Here you will find calculated values of the volumes per atom for 9 crystals that contain palladium. The calculations were done with optB88-vdW in SIESTA. The column with the mean atomic mass is derived from the formula of each crystal rather than calculated.

| crystal | structure | mean atomic mass (u) | volume per atom (Å³) |
|---|---|---|---|
| TiPd | Pmma | 77.1 | 15.623 |
| PdTe2 | CdI2 type | 120.5 | 25.900 |
| SrPd2Ge2 | I4/mmm | 89.1 | 20.621 |
| Ni2Pd4Sn3 | Amm2 | 99.9 | 16.761 |
| PdPb2 | I4/mmm | 173.6 | 25.550 |
| PdSe2 | CdI2 type | 88.1 | 20.944 |
| HfPd | CsCl type | 142.5 | 18.225 |
| TiPd | CsCl type | 77.1 | 15.893 |
| HgPdPb4 | I422 | 189.3 | 27.160 |

The mean atomic mass and the volume per atom tend to go together in this table: a higher mean atomic mass usually comes with a larger volume per atom. Not every pair follows the trend. Ni2Pd4Sn3, whose mean atomic mass is higher than that of PdSe2 (99.9 u versus 88.1 u), has a volume per atom of 16.761 Å³, which is smaller than the 20.944 Å³ found for PdSe2. The volume per atom ranges from 15.623 Å³ for TiPd (Pmma) to 27.160 Å³ for HgPdPb4.